## Crystals that contain boron: density and volume per atom

The table lists density and volume per atom for 16 crystals that contain boron, calculated with PET-MAD-S 1.6 in UPET 0.3.1. Mean atomic masses follow from the formulas, not from the calculations.

\begin{tabular}{lrrrr}
\hline
crystal & structure & density (g/cm³) & volume per atom (Å³) & mean atomic mass (u) \\
\hline
In2B & Pnnm & 6.869 & 19.4 & 80.1 \\
GaBAs2 & Pmn2\_1 & 5.394 & 17.7 & 57.6 \\
Ga2B3As5 & R3m & 5.321 & 17.1 & 54.6 \\
GaB2As3 & Cmc2\_1 & 5.394 & 16.2 & 52.7 \\
GaBAsP & R3m & 4.601 & 16.8 & 46.6 \\
AlGa3B2P6 & Cm & 3.586 & 17.1 & 37.0 \\
Ga2BC2 & I4/mmm & 5.370 & 10.8 & 34.9 \\
NbAlB4 & Pmmm & 5.074 & 8.9 & 27.2 \\
Al3InB2N6 & P3m1 & 4.274 & 9.8 & 25.1 \\
Al2GaBN4 & Pm & 4.198 & 9.4 & 23.8 \\
YAl3B2N6 & Cm & 3.582 & 10.6 & 23.0 \\
FeB4 & Pnnm & 4.645 & 7.1 & 19.8 \\
B6AsN5 & Cm & 4.119 & 7.0 & 17.5 \\
KBe2BO3F2 & R32 & 2.420 & 11.7 & 17.1 \\
AlBN2 & P-4m2 & 3.400 & 8.0 & 16.5 \\
GeB12C2 & Cm & 3.109 & 8.1 & 15.1 \\
\hline
\end{tabular}

On the whole, the density is higher where the mean atomic mass is higher. AlGa3B2P6 is an exception: its mean atomic mass is higher than that of FeB4 (37.0 u against 19.8 u), yet its density is lower (3.586 g/cm³ against 4.645 g/cm³). More room per atom makes AlGa3B2P6 less dense than FeB4, although its atoms are heavier. The volumes per atom are 17.1 Å³ and 7.1 Å³. The highest density belongs to In2B, at 6.869 g/cm³. The lowest density belongs to KBe2BO3F2, at 2.420 g/cm³.